**Computed minimum direct gap and ionisation energy for films with (11-20) faces**

Values for minimum direct gap and ionisation energy of 14 films with (11-20) faces come from revPBE+D3(BJ) calculations run in CP2K. The crystal structures used here were relaxed with PBEsol first.

| crystal | crystal structure | film | minimum direct gap (eV) | ionisation energy (eV) |
|---|---|---|---|---|
| CdTe(11-20) | wurtzite | 6.9 Å | 2.15 | 5.357 |
| Li2SnN2(11-20) | P-3m1 | 9.8 Å | 0.84 | 4.169 |
| Al5SbAs4(11-20) | R3m | 4.1 Å | 1.96 | 5.580 |
| GaIn3AsN3(11-20) | P3m1 | 5.4 Å | 0.55 | 4.689 |
| AlGa2In2P5(11-20) | R3m | 7.9 Å | 1.75 | 5.356 |
| AlGaSbP(11-20) | R3m | 8.2 Å | 1.27 | 5.013 |
| AlCuTe2(11-20) | P3m1 | 6.4 Å | 0.35 | 5.027 |
| MgO(11-20) | wurtzite | 6.6 Å | 3.06 | 5.355 |
| MgZnCd2S4(11-20) | P3m1 | 4.0 Å | 2.96 | 6.321 |
| LaLuCO(11-20) | R3m | 3.6 Å | 0.42 | 2.118 |
| GaAlAs2(11-20) | R3m | 12.1 Å | 1.33 | 5.070 |
| NaBiS2(11-20) | R-3m | 4.0 Å | 2.61 | 4.784 |
| ZnSiN2(11-20) | P3m1 | 7.6 Å | 1.15 | 5.066 |
| InGaZnO4(11-20) | R3m | 6.6 Å | 1.83 | 6.223 |

- At 3.06 eV, the minimum direct gap of MgO(11-20) is the largest here. The minimum direct gap of AlCuTe2(11-20), 0.35 eV, is the smallest.
- Crystals with a larger minimum direct gap mostly have a higher ionisation energy too.
- One exception is MgO(11-20). Its minimum direct gap is larger than that of InGaZnO4(11-20) (3.06 eV vs 1.83 eV), but its ionisation energy is lower (5.355 eV vs 6.223 eV).